The product of resistivity and mean free path, Drude plasma energy and Young's modulus of crystals of two elements

With PBE in VASP 6.6.1, the product of resistivity and mean free path, Drude plasma energy and Young's modulus were calculated for 11 crystals of two elements. The results are listed in the table.

```
crystal	resistivity × mean free path (×10⁻¹⁶ Ω m²)	Drude plasma energy (eV)	Young's modulus (GPa)
YHg (CsCl type)	12.68	4.4	72.2
Ir3Ru (Cu3Au type)	4.01	9.8	568.2
LiZn5 (P-62m)	11.25	7.3	86.1
Co3Au (Cu3Au type)	6.57	6.6	233.9
AlNi3 (Cu3Au type)	9.92	4.3	221.8
Ni3Pt (Cu3Au type)	5.02	6.4	237.9
MgAg3 (Cu3Au type)	8.70	8.7	73.6
In2Pt (antifluorite)	9.77	7.5	75.2
AgIr (P4/nmm)	12.24	4.8	191.2
LaTe (rock salt)	13.93	4.8	57.6
CuPt3 (Cu3Au type)	7.11	6.3	204.4
```

Crystals with a higher Young's modulus mostly have a smaller product of resistivity and mean free path. This is a tendency, not a strict rule. AgIr is an exception. Its Young's modulus is higher than that of MgAg3 (191.2 GPa against 73.6 GPa). Yet its product of resistivity and mean free path, 12.24 ×10⁻¹⁶ Ω m², is larger than that of MgAg3, 8.70 ×10⁻¹⁶ Ω m². Compare YHg and MgAg3. Their Young's modulus is close (72.2 GPa, 73.6 GPa). Their product of resistivity and mean free path clearly differs (12.68 ×10⁻¹⁶ Ω m², 8.70 ×10⁻¹⁶ Ω m²).